Comparison of crystals that contain bismuth by maximum zone-centre phonon frequency without LO shift, mean nearest-neighbour distance and density

This entry collects 12 crystals that contain bismuth. For each one, the maximum zone-centre phonon frequency without LO shift, mean nearest-neighbour distance and density were calculated with MACE-MPA-0, and the runs were done in MACE.

| crystal | structure | max. phonon at Γ, no LO shift (cm⁻¹) | mean nearest-neighbour distance (Å) | density (g/cm³) |
|---|---|---|---|---|
| Al3BiO6 | Cm | 750.64 | 1.8767 | 5.3 |
| NaZr2BiO6 | P4mm | 722.28 | 2.1254 | 5.6 |
| Ca2RuBiO6 | Fm-3m | 675.67 | 2.1902 | 5.5 |
| AlBiO3 | R32 | 609.69 | 2.0366 | 7.5 |
| KPb2BiO6 | I-42m | 600.87 | 2.2788 | 8.2 |
| Lu2BiP | P4/nmm | 338.61 | 2.6966 | 8.8 |
| GaInBiP | P3m1 | 282.73 | 2.6341 | 5.8 |
| La4BiSbS4 | P4/mmm | 279.76 | 2.9899 | 5.5 |
| BaMgBiCl | P4/nmm | 270.88 | 2.7674 | 4.5 |
| VBiSe4 | Cmmm | 199.09 | 2.5426 | 5.9 |
| CuAuSnBi | P2/m | 172.95 | 2.7532 | 10.7 |
| GaBiSbAs | R3m | 126.26 | 2.9025 | 7.7 |

Crystals with a higher maximum zone-centre phonon frequency without LO shift tend to have a smaller mean nearest-neighbour distance, though the trend has exceptions. A case that breaks the pattern is La4BiSbS4. Its maximum zone-centre phonon frequency without LO shift of 279.76 cm⁻¹ is higher than the 172.95 cm⁻¹ of CuAuSnBi, and yet its mean nearest-neighbour distance, at 2.9899 Å, is larger than the 2.7532 Å of CuAuSnBi. Of all entries, Al3BiO6 has the highest maximum zone-centre phonon frequency without LO shift (750.64 cm⁻¹) and GaBiSbAs has the lowest maximum zone-centre phonon frequency without LO shift (126.26 cm⁻¹). If you separate out the 5 crystals that contain oxygen, their mean maximum zone-centre phonon frequency without LO shift comes to 671.83 cm⁻¹. The remaining crystals have a mean of 238.61 cm⁻¹.

Keep in mind that such calculations say nothing about whether each of these crystals can actually be made. Some are known only from calculations.